Computed values of lattice parameter c, minimum optical phonon frequency, maximum zone-centre phonon frequency without LO shift and density of states near the Fermi level, crystals of the NiAs type

Listed below are the lattice parameter c, minimum optical phonon frequency, maximum zone-centre phonon frequency without LO shift and density of states near the Fermi level of 9 crystals of the NiAs type, as calculated with r2SCAN in VASP.

| crystal | c (Å) | min. optical phonon at Γ (cm⁻¹) | max. phonon at Γ, no LO shift (cm⁻¹) | DOS within 0.2 eV of the Fermi level (states/eV per atom) |
|---|---|---|---|---|
| TiN | 5.118 | 240.2 | 698.76 | 0.354 |
| AuSn | 5.580 | 49.0 | 157.45 | 0.313 |
| AgSn | 5.574 | 71.4 | 183.49 | 0.356 |
| CoSn | 5.208 | 146.4 | 221.99 | 0.819 |
| TiS | 6.423 | 244.4 | 344.00 | 0.631 |
| CuSn | 5.008 | 109.3 | 230.13 | 0.300 |
| MoP | 6.400 | 169.1 | 459.13 | 0.415 |
| RhB | 4.131 | 210.1 | 563.54 | 0.125 |
| TiSn | 6.698 | 121.8 | 261.84 | 0.502 |

Crystals with a higher maximum zone-centre phonon frequency without LO shift mostly have a higher minimum optical phonon frequency as well. This does not hold for RhB and TiS. The maximum zone-centre phonon frequency without LO shift of RhB is higher (563.54 cm⁻¹ against 344.00 cm⁻¹), but its minimum optical phonon frequency of 210.1 cm⁻¹ is lower than the 244.4 cm⁻¹ of TiS. Of all crystals here, AuSn comes out with the lowest minimum optical phonon frequency, 49.0 cm⁻¹. At the other end is TiS, with 244.4 cm⁻¹. The minimum optical phonon frequency decreases step by step through the series CuSn 109.3 cm⁻¹, AgSn 71.4 cm⁻¹, AuSn 49.0 cm⁻¹. Averaged over the 5 crystals that contain tin, the minimum optical phonon frequency is 99.6 cm⁻¹. For the remaining crystals the mean is 215.9 cm⁻¹.